The following effective electron mass and minimum direct gap values were obtained from VASP 6.6.1 calculations with AM05. The set comprised 9 crystals that contain potassium. The structures were not relaxed in these runs. They had been relaxed earlier with r2SCAN. Unlike the other columns, the mean atomic mass came directly from the composition.

```
crystal            electron mass (mₑ)  mean atomic mass (u)  minimum direct gap (eV)
Rb2KAlF6 (Fm-3m)                0.500                    35                    6.815
Rb2KScF6 (Fm-3m)                0.530                    37                    6.687
Rb2KInF6 (Fm-3m)                0.567                    44                    5.631
KLaZr2O6 (P4/mmm)               0.577                    46                    3.211
CsKNb2O6 (R3m)                  1.459                    45                    2.827
KLiNb2O6 (R3m)                  0.826                    33                    2.567
RbKNb2O6 (R3m)                  0.919                    41                    2.451
K3SbS4 (I-43m)                  0.547                    46                    2.343
K2SnBr6 (Fm-3m)                 0.319                    75                    1.191
```

The data showed no consistent trend between the effective electron mass and the mean atomic mass. The 3 crystals that contain niobium had a mean effective electron mass of 1.068 mₑ, the others one of 0.507 mₑ.